For 8 crystals that contain calcium, the effective electron mass and effective hole mass were obtained from PBE calculations in PySCF 2.15.1 and are collected in the following table. The crystal structures had been relaxed beforehand with PBEsol. The mean atomic mass was obtained from the formula and not from the calculations.

\begin{tabular}{lrrrr}
\hline
crystal & structure & electron mass (mₑ) & hole mass (mₑ) & mean atomic mass (u) \\
\hline
Ca2TiSnO6 & Pmm2 & 1.5 & 1.52 & 34 \\
CaCl2 & Pnnm & 0.9 & 3.26 & 37 \\
CaI2 & Pnnm & 0.6 & 0.66 & 98 \\
Ca3PH3 & Pm-3m & 0.6 & 1.74 & 22 \\
Ca3PF3 & Pm-3m & 0.6 & 0.48 & 30 \\
Ca3PCl3 & Pm-3m & 0.4 & 0.42 & 37 \\
Ca3PN & Pm-3m & 0.3 & 0.23 & 33 \\
Ca3AsN & Pm-3m & 0.2 & 0.20 & 42 \\
\hline
\end{tabular}

The largest effective hole mass in the table is found for CaCl2 (3.26 mₑ), and the smallest for Ca3AsN (0.20 mₑ). A larger effective hole mass is generally accompanied by a larger effective electron mass, although the trend is not strict. This tendency does not hold for CaCl2 and Ca2TiSnO6. Although CaCl2 has the larger effective hole mass of the two (3.26 mₑ against 1.52 mₑ), its effective electron mass, 0.9 mₑ, is smaller than that of Ca2TiSnO6, 1.5 mₑ.